## Results for crystals with the half-Heusler structure that contain bismuth: density and minimum optical phonon frequency

For 9 crystals with the half-Heusler structure that contain bismuth, the density and minimum optical phonon frequency were calculated with r2SCAN, using VASP, and are summarised in the table. Unlike the other values, the mean atomic mass was not calculated but taken from the formula.

```
crystal  mean atomic mass (u)  density (g/cm³)  min. optical phonon at Γ (cm⁻¹)
YPtBi                  164.32             10.9                            111.4
CaTlBi                 151.15              7.2                             74.3
CaHgBi                 149.88              7.9                             80.5
HfCoBi                 148.80             12.8                            149.8
CaAuBi                 148.68              9.0                             83.9
YPdBi                  134.77              9.0                            126.4
InNiBi                 127.50              9.8                            114.5
YNiBi                  118.86              8.8                            148.0
VFeBi                  105.26             10.2                            194.0
```

On the whole, the mean atomic mass is lower where the minimum optical phonon frequency is higher, although the tendency is not strict. An exception is seen for HfCoBi and InNiBi: HfCoBi has the higher minimum optical phonon frequency of the two (149.8 cm⁻¹ against 114.5 cm⁻¹), yet its mean atomic mass is higher (148.80 u against 127.50 u).